### Change in volume per atom, density of states near the Fermi level and distance to the site's neighbours, computed for point defects in crystals that contain iridium

So what's in the table: 9 point defects in crystals that contain iridium, with change in volume per atom, density of states near the Fermi level and distance to the site's neighbours for each, worked out using r2SCAN in VASP.

| crystal | crystal structure | defect | change in volume (%) | DOS within 0.4 eV of the Fermi level (states/eV per atom) | mean distance to neighbours (Å) |
|---|---|---|---|---|---|
| IrO2 | rutile | 12.5% Se | 0.775 | 0.5 | 2.010 |
| Ir2P | antifluorite | Sb-doped, cell of 24 atoms | 3.502 | 0.3 | 2.556 |
| Ni2PtIrSi4 | Pm | 6.25% As | 0.882 | 0.3 | 2.561 |
| YIr2 | cubic Laves | Ni-doped, cell of 24 atoms | -1.010 | 0.7 | 2.609 |
| PdIrGe | P4/nmm | Bi-doped, cell of 24 atoms | 2.916 | 0.6 | 2.675 |
| V3Ir | Pm-3n | 25% Pt | 0.408 | 0.8 | 2.680 |
| Ir | fcc | Ge-doped, cell of 27 atoms | 0.037 | 0.9 | 2.716 |
| Ta2NbIr | Heusler | 12.5% Pd | 0.213 | 0.5 | 2.815 |
| SrIr2 | I4_1/amd | 12.5% La, −1% biaxial strain in the (001) plane | 0.130 | 0.8 | 3.199 |

Change in volume per atom and density of states near the Fermi level mostly pull in opposite directions in this table. Bi-doped PdIrGe and IrO2 with 12.5% Se don't follow the trend. The change in volume per atom of Bi-doped PdIrGe is 2.916 %, that of IrO2 with 12.5% Se 0.775 %, yet Bi-doped PdIrGe has the higher density of states near the Fermi level: 0.6 states/eV per atom against 0.5 states/eV per atom.